Formation energy, density of states near the Fermi level and density of crystals that contain titanium

This table gives 8 crystals that contain titanium with their formation energy, density of states near the Fermi level and density, calculated in VASP 6.6.1 with PBEsol. Mean atomic mass is not a calculated result. It follows from the formula. Calculations like these say nothing on whether all the crystals can be made. Some of them exist only on paper.

| crystal | structure | formation energy (eV/atom) | DOS within 0.2 eV of the Fermi level (states/eV per atom) | density (g/cm³) | mean atomic mass (u) |
|---|---|---|---|---|---|
| Ti5CN4 | C2/m | −1.768 | 0.3 | 5.42 | 30.7 |
| Ti3V2N5 | Immm | −1.647 | 0.6 | 5.84 | 31.6 |
| TiAl2Ni3 | P-3m1 | −0.648 | 0.4 | 6.33 | 46.3 |
| TiNiPt2Si4 | Pm | −0.606 | 0.6 | 8.81 | 76.1 |
| HfTiSiGe | Pmmm | −0.528 | 0.5 | 8.34 | 81.8 |
| Ti2NbSi2Ge | P2/m | −0.524 | 0.6 | 5.80 | 52.9 |
| Ti3Al5 | Pmmm | −0.421 | 0.6 | 3.70 | 34.8 |
| Ti3NbMo4 | P4/mmm | −0.074 | 1.4 | 8.28 | 77.5 |

Crystals with a higher mean atomic mass mostly have a higher density, with some exceptions. Compare HfTiSiGe and TiNiPt2Si4. HfTiSiGe has a higher mean atomic mass (81.8 u vs 76.1 u), but its density is lower: 8.34 g/cm³ vs 8.81 g/cm³. Although its atoms are heavier, HfTiSiGe is less dense than TiNiPt2Si4. The reason is its larger volume per atom, 16.289 Å³ against 14.354 Å³. Mean density: 7.65 g/cm³ for the 3 crystals that contain silicon, 5.91 g/cm³ for the others. Density spans from 3.70 g/cm³ for Ti3Al5 to 8.81 g/cm³ for TiNiPt2Si4.